# Calculated densities of states near the Fermi level for crystals that contain indium

Let's look at 6 crystals that contain indium. We use VASP with PBEsol+D3(BJ) to calculate their densities of states near the Fermi level, and the table sums them up. We take the crystal structures as relaxed beforehand with r2SCAN, and compute everything here on top of them. The mean atomic mass in the table doesn't come from the calculations. We get it straight from the formula.

| crystal | structure | mean atomic mass (u) | DOS within 0.2 eV of the Fermi level (states/eV per atom) |
|---|---|---|---|
| In4Au | Ccce | 131.2 | 0.39 |
| In3Cu2 | C2/m | 94.3 | 0.37 |
| La2GaIn | P4/mmm | 115.6 | 0.63 |
| AlGaIn2AsN3 | Cm | 55.4 | 0.11 |
| Ga2InBi2P | P3m1 | 117.2 | 0.15 |
| Ga2InSb2P | P3m1 | 88.1 | 0.09 |

The table shows a clear tendency. Crystals whose density of states near the Fermi level is higher mostly have a mean atomic mass that is higher too. One exception shows up with In3Cu2 and Ga2InBi2P: In3Cu2 has the higher density of states near the Fermi level (0.37 states/eV per atom against 0.15 states/eV per atom), and still its mean atomic mass is lower, 94.3 u against 117.2 u. The density of states near the Fermi level runs from 0.09 states/eV per atom for Ga2InSb2P up to 0.63 states/eV per atom for La2GaIn.